Here are the maximum shift of a host atom, defect formation energy and outward shift of the neighbours I calculated for 12 point defects in crystals that contain rhodium, using PBEsol as implemented in VASP 6.6.1.

```
crystal,crystal structure,defect,max. shift of a host atom (Å),defect formation energy (eV),mean outward shift of neighbours (Å)
TiRh3,Cu3Au type,"Rh vacancy, cell of 31 atoms",0.0,2.0,-0.017
Al2RhRu,P4/mmm,"Rh vacancy, cell of 31 atoms",0.0,2.6,-0.033
LiAl2Rh,Heusler,"Rh vacancy, cell of 31 atoms",0.0,3.2,0.042
Al2NiRh,P4/mmm,"Ni-on-Rh antisite, cell of 32 atoms",0.0,0.9,-0.028
BaRh2AsP,I4mm,"P-on-As antisite, cell of 25 atoms",0.1,-0.4,-0.028
NiRhAs,P4/nmm,"Rh-on-Ni antisite, cell of 24 atoms",0.1,0.4,0.042
TaCo2Rh,P4/mmm,"Rh vacancy, cell of 31 atoms",0.1,2.9,-0.042
CuRh2Se4,spinel,"Rh-on-Se antisite, cell of 28 atoms",0.1,3.2,0.055
CuRhO2,R-3m,"Cu vacancy, +3% biaxial strain in the (0001) plane, cell of 27 atoms",0.1,0.7,0.062
NdRh2Si2,I4/mmm,"Rh vacancy, cell of 24 atoms",0.2,2.9,-0.180
Al2PtRh,P4/mmm,"Al-on-Pt antisite, −2.25% biaxial strain in the (001) plane, cell of 32 atoms",0.2,1.6,0.065
CaRh2,cubic Laves,"Ca vacancy, cell of 23 atoms",0.3,3.7,-0.024
```

Between the maximum shift of a host atom and the defect formation energy I can see no clear relation in this table. The Ca vacancy in CaRh2 comes out with the highest defect formation energy in the table (3.7 eV), and the P-on-As antisite in BaRh2AsP with the lowest defect formation energy (−0.4 eV).